Computed outward shift of the neighbours and maximum shift of a host atom for phosphorus vacancies in crystals that contain phosphorus

This entry gives the calculated outward shift of the neighbours and maximum shift of a host atom for 15 phosphorus vacancies in crystals that contain phosphorus, obtained with PBEsol in VASP.

```
crystal   crystal structure                                               defect  mean outward shift of neighbours (Å)  max. shift of a host atom (Å)
GaInP2                  R3m  P vacancy (next to 3 Ga and 1 In), cell of 27 atoms                                 -0.12                            0.9
Fe2P                  P-62m            P vacancy (site 1 of 2), cell of 26 atoms                                 -0.04                            0.7
Al6P5N                 P31m            P vacancy (site 2 of 2), cell of 35 atoms                                 -0.17                            0.6
Al6AsP5                P3m1            P vacancy (site 2 of 5), cell of 35 atoms                                 -0.25                            0.5
Al5Sb2P3              I-4m2            P vacancy (site 1 of 2), cell of 29 atoms                                 -0.27                            0.4
Al7GaP8                 R3m            P vacancy (site 8 of 8), cell of 47 atoms                                 -0.24                            0.4
Ga2InP3                P3m1  P vacancy (next to 1 Ga and 3 In), cell of 23 atoms                                 -0.20                            0.4
Al4GaP5                 R3m            P vacancy (site 3 of 5), cell of 29 atoms                                 -0.22                            0.4
Al3GaP4                Amm2           P vacancy (next to 4 Al), cell of 31 atoms                                 -0.21                            0.3
AlIn4P5                 R3m            P vacancy (site 2 of 5), cell of 29 atoms                                 -0.30                            0.3
Ga6AsP5                P3m1            P vacancy (site 3 of 5), cell of 35 atoms                                 -0.24                            0.3
AlIn5P6               P-4m2            P vacancy (site 2 of 3), cell of 23 atoms                                 -0.24                            0.3
ZrP               rock salt                          P vacancy, cell of 31 atoms                                  0.12                            0.1
NaZnP                P4/nmm                          P vacancy, cell of 23 atoms                                 -0.11                            0.1
NbP                 WC type                          P vacancy, cell of 35 atoms                                  0.00                            0.0
```

The table reveals no clear link between the maximum shift of a host atom and the outward shift of the neighbours. A mean outward shift of the neighbours of -0.24 Å holds for the 8 crystals that contain aluminium, against -0.08 Å for the rest.